This table covers 10 crystals that contain oxygen. Their density and mean nearest-neighbour distance come from OFR2 calculations run in VASP. Unlike the other columns, the mean atomic mass follows directly from the formula.

| crystal | structure | mean atomic mass (u) | density (g/cm³) | mean nearest-neighbour distance (Å) |
|---|---|---|---|---|
| SnSiO4 | P4_122 | 35.1 | 2.639 | 1.7100 |
| ZnO | P6_3/mmc | 40.7 | 5.954 | 1.9707 |
| Bi2TeO2 | I4/mmm | 115.5 | 9.637 | 2.5496 |
| YVO4 | I4_1/a | 34.0 | 4.843 | 1.8293 |
| SrO2 | Cmcm | 39.9 | 3.879 | 1.8435 |
| SnSiO4 | Pmma | 35.1 | 2.629 | 1.7092 |
| SrCa3O4 | Pm-3m | 34.0 | 3.884 | 2.4400 |
| TeO3 | R-3c | 43.9 | 6.305 | 1.9368 |
| Sr3CaO4 | Pm-3m | 45.9 | 4.703 | 2.5301 |
| ScVO4 | I4_1/a | 26.6 | 4.280 | 1.8080 |

Bi2TeO2 has the largest mean nearest-neighbour distance, 2.5496 Å, while SnSiO4 (Pmma) has the smallest, 1.7092 Å. Where the density is higher, the mean nearest-neighbour distance is usually larger too. Compare YVO4 with SrCa3O4: the density is 4.843 g/cm³ against 3.884 g/cm³, while the mean nearest-neighbour distance is 1.8293 Å against 2.4400 Å, so YVO4 has the smaller mean nearest-neighbour distance despite the higher density. The density barely differs between SrO2 (3.879 g/cm³) and SrCa3O4 (3.884 g/cm³), while the mean nearest-neighbour distance does: 1.8435 Å against 2.4400 Å.